## Crystals of the CdI2 type: band gaps

The band gaps shown here were obtained from PBEsol+D3(BJ) calculations in GPAW 26.7.0 for 8 crystals of the CdI2 type. Before these calculations, all structures had been relaxed with r2SCAN+D3(BJ). The mean atomic mass was not calculated in the runs. It was worked out from the chemical formula.

| crystal | mean atomic mass (u) | band gap (eV) |
|---|---|---|
| SiSe2 | 62 | 0.4 |
| SnO2 | 50 | 1.9 |
| SnS2 | 61 | 1.3 |
| SiTe2 | 94 | 0.0 |
| SiO2 | 20 | 6.2 |
| SnSe2 | 92 | 0.6 |
| SiS2 | 31 | 1.4 |
| SnTe2 | 125 | 0.0 |

In the series SnO2 1.9 eV, SnS2 1.3 eV, SnSe2 0.6 eV, SnTe2 0.0 eV, only one element changed, moving down a group of the periodic table, and the band gap decreased at every step. When the crystals were compared, those with a larger band gap mostly had a lower mean atomic mass. The trend was broken by SnO2 and SiS2: although the band gap of SnO2 (1.9 eV) was larger than that of SiS2 (1.4 eV), its mean atomic mass (50 u) was higher than that of SiS2 (31 u).